Table of elastic constant C13 and elastic constant C11 for crystals of space group R3

Calculations with CHGNet 0.3.0 in the chgnet package give the elastic constant C13 and elastic constant C11 of the 11 crystals of space group R3 listed below.

```
crystal	C13 (GPa)	C11 (GPa)
MgTi2NiO6	93.8	249
LaScAlBiO6	86.6	221
Ti2MnSnO6	72.3	205
Ti2FeRuO6	124.2	203
LaScRuBiO6	97.1	189
InFe2BiO6	60.2	181
Li2NbBiO6	70.5	159
WSn3Pb3O12	71.4	148
Hf2AgSbO6	62.2	145
La2TiBiO6	55.5	128
AgSn2SbO6	52.7	122
```

The highest elastic constant C11 belongs to MgTi2NiO6 (249 GPa), the lowest elastic constant C11 to AgSn2SbO6 (122 GPa). In general, the elastic constant C11 is higher where the elastic constant C13 is higher, though not in every case. The tendency does not hold for Ti2FeRuO6 and MgTi2NiO6. The elastic constant C13 of Ti2FeRuO6 is higher (124.2 GPa against 93.8 GPa), but its elastic constant C11 is lower (203 GPa against 249 GPa). Nearly the same elastic constant C13 does not mean the same elastic constant C11, as Ti2MnSnO6 (72.3 GPa, 205 GPa) and WSn3Pb3O12 (71.4 GPa, 148 GPa) show.